We report the minimum direct gap and ionisation energy of 7 films with (100) faces. Every value results from a calculation with PBE in CP2K. All calculations use structures that we first relax with PBEsol.

```
crystal        crystal structure    film  minimum direct gap (eV)  ionisation energy (eV)
Al2O3(100)                  C2/m  22.9 Å                      4.6                   6.991
Rb2CdCl4(100)             I4/mmm   5.2 Å                      4.0                   6.450
ZrO2(100)               P4_2/nmc   9.0 Å                      3.2                   5.211
AlGa4As5(100)                I-4  18.0 Å                      1.0                   4.947
ZrHfSe4(100)               I-4m2  10.5 Å                      0.8                   5.835
Si2GeC(100)               Pmn2_1   8.5 Å                      0.8                   4.902
TaBiTe4(100)              Pmn2_1   5.8 Å                      0.5                   4.733
```

- The ionisation energy and the minimum direct gap follow a common trend: where the ionisation energy is higher, the minimum direct gap is usually larger too.
- One exception is ZrHfSe4(100): its ionisation energy is higher than that of AlGa4As5(100) (5.835 eV against 4.947 eV), yet its minimum direct gap is smaller (0.8 eV against 1.0 eV).
- The minimum direct gap ranges from 0.5 eV for TaBiTe4(100) to 4.6 eV for Al2O3(100).